### Table of minimum direct gap and formation energy for crystals of four elements

PBE calculations in Quantum ESPRESSO supplied the minimum direct gap and formation energy of the 9 crystals of four elements in the following table. The column of mean atomic mass derives from the formula alone, not from the calculations.

| crystal | structure | mean atomic mass (u) | minimum direct gap (eV) | formation energy (eV/atom) |
|---|---|---|---|---|
| LaGa3B4O12 | R32 | 29 | 4.41 | -2.352 |
| HfGe2SnO6 | P4/mmm | 54 | 1.62 | -1.562 |
| Y2AlGaN4 | Pm | 41 | 1.46 | -1.086 |
| NaLaSn2O6 | P4/mmm | 50 | 1.90 | -2.045 |
| LuAlSi2O7 | C2/m | 34 | 4.94 | -3.033 |
| Ti2Ge3SnO9 | P4/mmm | 38 | 2.11 | -1.635 |
| SnPb2TeS2 | P3m1 | 121 | 0.32 | -0.446 |
| ZrSi2GeO8 | Pm | 29 | 1.57 | -2.420 |
| ZrHfTi2O8 | C222 | 41 | 2.23 | -3.242 |

The formation energy and the minimum direct gap broadly run against each other: crystals whose formation energy is higher mostly have a smaller minimum direct gap. A departure from this is found for Ti2Ge3SnO9 and ZrSi2GeO8. Although the formation energy of Ti2Ge3SnO9 is higher (-1.635 eV/atom versus -2.420 eV/atom), its minimum direct gap is larger (2.11 eV versus 1.57 eV). The largest minimum direct gap belongs to LuAlSi2O7 (4.94 eV) and the smallest to SnPb2TeS2 (0.32 eV).